## Young's modulus and minimum optical phonon frequency in crystals of space group P2/m, calculated values

This entry gives Young's modulus and minimum optical phonon frequency for 9 crystals of space group P2/m. The values come from SevenNet-0 calculations in SevenNet 0.13.0. The mean atomic mass is given for reference. It follows directly from the formula.

```json
[
  {"crystal": "Li2VAlO4", "mean atomic mass (u)": 19.5, "Young's modulus (GPa)": 91, "min. optical phonon at Γ (cm⁻¹)": 152.59},
  {"crystal": "Li2VGaO4", "mean atomic mass (u)": 24.8, "Young's modulus (GPa)": 113, "min. optical phonon at Γ (cm⁻¹)": 123.25},
  {"crystal": "Li2VInO4", "mean atomic mass (u)": 30.5, "Young's modulus (GPa)": 97, "min. optical phonon at Γ (cm⁻¹)": 69.00},
  {"crystal": "EuScMn4P4", "mean atomic mass (u)": 54.1, "Young's modulus (GPa)": 127, "min. optical phonon at Γ (cm⁻¹)": 96.10},
  {"crystal": "Al5Co2Ru3", "mean atomic mass (u)": 55.6, "Young's modulus (GPa)": 171, "min. optical phonon at Γ (cm⁻¹)": 92.52},
  {"crystal": "CoCu", "mean atomic mass (u)": 61.2, "Young's modulus (GPa)": 129, "min. optical phonon at Γ (cm⁻¹)": 76.50},
  {"crystal": "Nb4Co7Cu", "mean atomic mass (u)": 70.6, "Young's modulus (GPa)": 146, "min. optical phonon at Γ (cm⁻¹)": 46.83},
  {"crystal": "CoNi2Pt", "mean atomic mass (u)": 92.8, "Young's modulus (GPa)": 187, "min. optical phonon at Γ (cm⁻¹)": 75.71},
  {"crystal": "TaW2Mo", "mean atomic mass (u)": 161.1, "Young's modulus (GPa)": 125, "min. optical phonon at Γ (cm⁻¹)": 74.83}
]
```

Minimum optical phonon frequency ranges from 46.83 cm⁻¹ for Nb4Co7Cu to 152.59 cm⁻¹ for Li2VAlO4. There is a tendency here. Crystals with a higher mean atomic mass usually have a lower minimum optical phonon frequency. CoCu goes against this: its mean atomic mass is higher than that of Li2VInO4 (61.2 u against 30.5 u), yet its minimum optical phonon frequency is higher (76.50 cm⁻¹ against 69.00 cm⁻¹). Down one group: Li2VAlO4 152.59 cm⁻¹, Li2VGaO4 123.25 cm⁻¹, Li2VInO4 69.00 cm⁻¹. The minimum optical phonon frequency falls at each step.